For 7 crystals of space group Pm that contain sulfur, the band gaps were calculated with HSE06 using VASP and are given below. Before the calculations, each crystal structure was relaxed with rev-vdW-DF2. The column of mean atomic mass is derived from the formula alone.

```
crystal,mean atomic mass (u),band gap (eV)
Hf2W2Te6SeS,133.4,0.000
Pt2Mo2Te3Se4S,109.4,0.000
Pb8Se5S3,134.3,0.801
Pb4Te2SeS,149.4,0.861
Ge4TeSe2S,76.0,1.032
Ge3SnSe3S,75.7,1.155
Ge8Se7S,72.9,1.172
```

The 3 crystals that contain germanium have a mean band gap of 1.120 eV, the others one of 0.415 eV. Crystals with a larger band gap tend to have a lower mean atomic mass. Pb4Te2SeS departs from this trend: its band gap of 0.861 eV exceeds the 0.000 eV of Pt2Mo2Te3Se4S, yet its mean atomic mass of 149.4 u is higher than the 109.4 u of Pt2Mo2Te3Se4S.